The mean nearest-neighbour distance and density of 11 crystals that contain arsenic were computed at the GFN1-xTB level with tblite 0.8.0. The table below collects the results. The mean atomic mass followed from the formula and was not part of the calculated results.

| crystal | mean nearest-neighbour distance (Å) | density (g/cm³) | mean atomic mass (u) |
|---|---|---|---|
| B3AsN2 (I-4m2) | 1.7113 | 4.541 | 23 |
| Al7As2P3N2 (Cm) | 2.2147 | 2.962 | 33 |
| Al3AsP2 (C222) | 2.3924 | 2.812 | 36 |
| Al7Ga2As6P3 (Cm) | 2.4001 | 3.680 | 48 |
| Al2GaAs2P (I-4m2) | 2.4160 | 3.799 | 51 |
| Al2Ga4As3P3 (Cm) | 2.4193 | 3.986 | 54 |
| Al2InAs3 (P3m1) | 2.4293 | 4.710 | 66 |
| Ga4AsP3 (Pmm2) | 2.4462 | 4.064 | 56 |
| Al3In3SbAs2P3 (Pm) | 2.4607 | 4.490 | 66 |
| AlGa2InAs4 (R3m) | 2.4639 | 5.063 | 73 |
| AlGaIn4As6 (P3m1) | 2.5373 | 5.391 | 84 |

A larger mean nearest-neighbour distance generally went together with a higher mean atomic mass. Ga4AsP3 and Al2InAs3 did not follow this tendency. Ga4AsP3 had the larger mean nearest-neighbour distance of the two (2.4462 Å against 2.4293 Å), but its mean atomic mass of 56 u was lower than the 66 u of Al2InAs3.